Films with (11-20) faces that contain nitrogen: work function, surface energy, mean nearest-neighbour distance and density of states near the Fermi level

The following table gathers 7 films with (11-20) faces that contain nitrogen, together with their work function, surface energy, mean nearest-neighbour distance and density of states near the Fermi level as calculated at the PBEsol level in Quantum ESPRESSO.

```
crystal	crystal structure	film	work function (eV)	surface energy (J/m²)	mean nearest-neighbour distance (Å)	DOS within 0.2 eV of the Fermi level (states/eV per atom)
ZrMoN2(11-20)	P-6m2	4.5 Å	3.6	1.89	2.040	0.627
TiNbCN(11-20)	P3m1	4.4 Å	3.8	2.72	2.026	0.782
NbMoN2(11-20)	P-6m2	8.8 Å	4.2	1.96	2.085	0.379
HfMoN2(11-20)	P-6m2	5.4 Å	3.5	1.16	2.090	0.238
ZrTiN2(11-20)	P-6m2	6.1 Å	3.6	2.73	2.034	0.583
Ti4C3N(11-20)	R-3m	4.5 Å	4.0	3.88	2.086	0.501
TiN(11-20)	WC type	7.2 Å	3.9	2.56	2.014	0.619
```

Of all the crystals here, HfMoN2(11-20) has the largest mean nearest-neighbour distance (2.090 Å), while TiN(11-20) has the smallest (2.014 Å). There is a general tendency in the table for the density of states near the Fermi level to decrease as the mean nearest-neighbour distance increases. Not every pair follows the trend. Compare ZrMoN2(11-20) and ZrTiN2(11-20): the mean nearest-neighbour distance is 2.040 Å for ZrMoN2(11-20) and 2.034 Å for ZrTiN2(11-20), while the density of states near the Fermi level is 0.627 states/eV per atom and 0.583 states/eV per atom, so here the density of states near the Fermi level is higher for the crystal whose mean nearest-neighbour distance is larger.